For 6 point defects in crystals that contain gold, unnamed-code calculations at the PBE level give the maximum gap near the Fermi level, change in volume per atom and distance to the site's neighbours shown below.

| crystal | crystal structure | defect | max. gap near the Fermi level (eV) | change in volume (%) | mean distance to neighbours (Å) |
|---|---|---|---|---|---|
| ScAuSn | half-Heusler | Hf-doped, cell of 24 atoms | 0.2 | -0.08 | 2.797 |
| LiAuTe | Fddd | Mg-doped, cell of 24 atoms | 0.4 | -3.42 | 2.719 |
| NbAu3Se3S | R3m | Mo-doped, cell of 32 atoms | 0.4 | 0.13 | 2.440 |
| LiAuO | I4/mmm | 12.5% Pb | 0.9 | 7.43 | 2.685 |
| AuPS4 | I-4 | Cd-doped, cell of 24 atoms | 1.3 | 2.99 | 2.575 |
| AuBr | Fddd | 25% S, +2% biaxial strain in the (110) plane | 1.6 | -2.85 | 2.245 |

Of all entries, AuBr with 25% S has the largest maximum gap near the Fermi level (1.6 eV) and Hf-doped ScAuSn the smallest (0.2 eV). As distance to the site's neighbours rises, maximum gap near the Fermi level mostly falls. Compare LiAuO with 12.5% Pb with Mo-doped NbAu3Se3S. With 2.685 Å, LiAuO with 12.5% Pb has the larger distance to the site's neighbours (against 2.440 Å), yet its maximum gap near the Fermi level of 0.9 eV is larger than the 0.4 eV of Mo-doped NbAu3Se3S.